### Data on films with (11-20) faces: surface energy and band gap

Listed here are 11 films with (11-20) faces together with their surface energy and band gap, which were computed with PBEsol using the unnamed code.

```
crystal           crystal structure   film  surface energy (J/m²)  band gap (eV)
TlBiTe2(11-20)                 R-3m  4.5 Å                   0.27           0.95
Pb5TeSeS3(11-20)                R3m  8.6 Å                   0.34           1.14
K2PtC2(11-20)                 P-3m1  7.6 Å                   0.43           0.34
Cd5SeS4(11-20)                  R3m  6.2 Å                   0.44           1.69
MnFeSeS(11-20)                  R3m  3.5 Å                   0.44           0.00
Ga2AsN(11-20)                  P3m1  5.4 Å                   0.45           0.77
ScInSe2(11-20)                  R3m  9.6 Å                   0.57           0.78
ScCu2N2Cl(11-20)              P-6m2  6.3 Å                   0.64           0.00
TiSe(11-20)               NiAs type  6.7 Å                   1.12           0.00
AlCu(11-20)                    R-3m  4.1 Å                   1.48           0.00
TaWC(11-20)                    P3m1  9.2 Å                   3.86           0.00
```

The 3 crystals that contain sulfur have a mean band gap of 0.94 eV, while the remaining ones average 0.35 eV. In general, a higher surface energy goes along with a smaller band gap in this set. ScInSe2(11-20) and MnFeSeS(11-20) go against this: ScInSe2(11-20) has the higher surface energy of the two (0.57 J/m² against 0.44 J/m²), yet its band gap is larger (0.78 eV against 0.00 eV).